### Films with (10-10) faces: computed density of states near the Fermi level, work function and maximum atomic spin moment

For 8 films with (10-10) faces, the density of states near the Fermi level, work function and maximum atomic spin moment were computed with PBEsol in SIESTA 5.4.2. The table shows them. The crystal structures had been relaxed with PBE before these calculations.

```
crystal         crystal structure    film  DOS within 0.2 eV of the Fermi level (states/eV per atom)  work function (eV)  max. spin moment of an atom (μB)
NiAu(10-10)                  R-3m   6.5 Å                                                        1.6                5.06                               0.7
CoRu(10-10)                 P-3m1   9.2 Å                                                        1.2                4.63                               1.8
Co2Rh(10-10)            CdI2 type   9.0 Å                                                        1.3                4.43                               2.0
Co2Pd(10-10)             P6_3/mmc  14.5 Å                                                        1.3                4.34                               2.0
CoRh(10-10)                  R-3m   6.1 Å                                                        1.6                4.43                               2.1
CrSb(10-10)             NiAs type  13.9 Å                                                        0.5                4.78                               3.2
NbMnAs2(10-10)              P-3m1   9.3 Å                                                        0.7                4.71                               3.6
MnCdTe2(10-10)              P-3m1  14.7 Å                                                        0.3                4.91                               4.4
```

Of the crystals in the table, MnCdTe2(10-10) has the largest maximum atomic spin moment, 4.4 μB, and NiAu(10-10) the smallest maximum atomic spin moment, 0.7 μB. On the whole, the density of states near the Fermi level is lower where the maximum atomic spin moment is larger. Not every pair follows the tendency. CoRh(10-10) has a larger maximum atomic spin moment than CoRu(10-10) (2.1 μB against 1.8 μB), yet its density of states near the Fermi level of 1.6 states/eV per atom is higher than the 1.2 states/eV per atom of CoRu(10-10). Averaged over the 4 crystals that contain cobalt, the maximum atomic spin moment is 2.0 μB, against 3.0 μB for the rest.